We calculated the band gap, formation energy and density of states near the Fermi level of 12 crystals of space group Fm-3m with r2SCAN in VASP, and the table collects the results.

\begin{tabular}{lrrr}
\hline
crystal & band gap (eV) & formation energy (eV/atom) & DOS within 0.2 eV of the Fermi level (states/eV per atom) \\
\hline
ZrNbF6 & 0.00 & -3.216 & 1.1 \\
Sr2NbPbO6 & 0.00 & -2.555 & 0.2 \\
KNb2BiO6 & 0.00 & -2.335 & 0.4 \\
NaNb2BiO6 & 0.00 & -2.301 & 0.3 \\
Ba2FeBiO6 & 0.00 & -2.111 & 0.1 \\
Sc6In2O & 0.00 & -1.049 & 1.1 \\
HfNbIr6 & 0.00 & -0.800 & 0.5 \\
Mg2Sc6O & 0.00 & -0.721 & 0.9 \\
Ba3Sb & 0.00 & -0.379 & 1.5 \\
Li3Ga & 0.00 & -0.218 & 0.4 \\
InAu3 & 0.00 & -0.099 & 0.3 \\
FeAu7 & 0.00 & 0.093 & 0.9 \\
\hline
\end{tabular}

Sorting the crystals by formation energy gives no clear pattern in their density of states near the Fermi level. The formation energy ranges from −3.216 eV/atom for ZrNbF6 to 0.093 eV/atom for FeAu7.